## Calculated mean nearest-neighbour distance, Poisson's ratio and band gap of crystals of space group Cm

I computed the mean nearest-neighbour distance, Poisson's ratio and band gap of 9 crystals of space group Cm at the PBEsol level with VASP, and the table below summarizes the values. Note on the mean atomic mass: it follows from the formula and does not depend on the calculations.

| crystal | mean nearest-neighbour distance (Å) | Poisson's ratio | mean atomic mass (u) | band gap (eV) |
|---|---|---|---|---|
| Cu2HgSiTe3S | 2.4032 | 0.32 | 96.33 | 0.0 |
| MgZn2Al3Sb3Te3 | 2.6478 | 0.29 | 82.01 | 1.4 |
| LuGaO3 | 1.8806 | 0.27 | 58.54 | 2.6 |
| TaNbP4 | 2.4463 | 0.23 | 66.29 | 0.0 |
| BaSrHN | 2.6143 | 0.25 | 59.99 | 1.8 |
| TaNb3As2P2 | 2.5357 | 0.27 | 83.93 | 0.0 |
| Al2GaInSbAsP2 | 2.4621 | 0.29 | 62.14 | 0.0 |
| NbAl2SbO8 | 1.8599 | 0.32 | 33.05 | 2.9 |
| Na2MgSnSe3S | 2.5477 | 0.41 | 57.25 | 0.9 |

Of the crystals in the table, Na2MgSnSe3S has the highest Poisson's ratio (0.41) and TaNbP4 the lowest (0.23). The Poisson's ratio and the mean atomic mass do not appear to be related in any clear way here. I find a mean Poisson's ratio of 0.26 for the 3 crystals that contain phosphorus, and 0.31 for the rest.

The band gaps reported here were calculated with PBEsol, which usually underestimates them compared with measurement.